**The band gaps of crystals of space group I-42d**

This section turns to 7 crystals of space group I-42d, whose band gaps were computed with MN12-SX as implemented in VASP and are listed in the table that follows. The crystal structures used in these calculations had previously been relaxed with PBEsol. Whereas the other quantities were calculated, the mean atomic mass is obtained directly from the formula of each crystal.

```
crystal  mean atomic mass (u)  band gap (eV)
NaGaS2                   39.2           3.71
NaAlTe2                  76.3           3.10
AgGaS2                   60.4           2.17
GaCuS2                   49.3           2.17
AlAgTe2                  97.5           2.14
AlAuTe2                 119.8           1.22
GaAuS2                   82.7           0.97
```

Broadly speaking, the mean atomic mass falls as the band gap rises in this set, so that crystals with a larger band gap mostly show a lower mean atomic mass. The comparison between NaAlTe2 and GaCuS2 does not fit this picture. The band gap of NaAlTe2 is 3.10 eV, larger than the 2.17 eV of GaCuS2, but the mean atomic mass of NaAlTe2 is higher, at 76.3 u compared with 49.3 u. The largest band gap in the table is found for NaGaS2, namely 3.71 eV, and the smallest for GaAuS2, namely 0.97 eV. Although the band gap of GaCuS2 (2.17 eV) is almost identical to that of AlAgTe2 (2.14 eV), the two differ markedly in mean atomic mass, with 49.3 u against 97.5 u.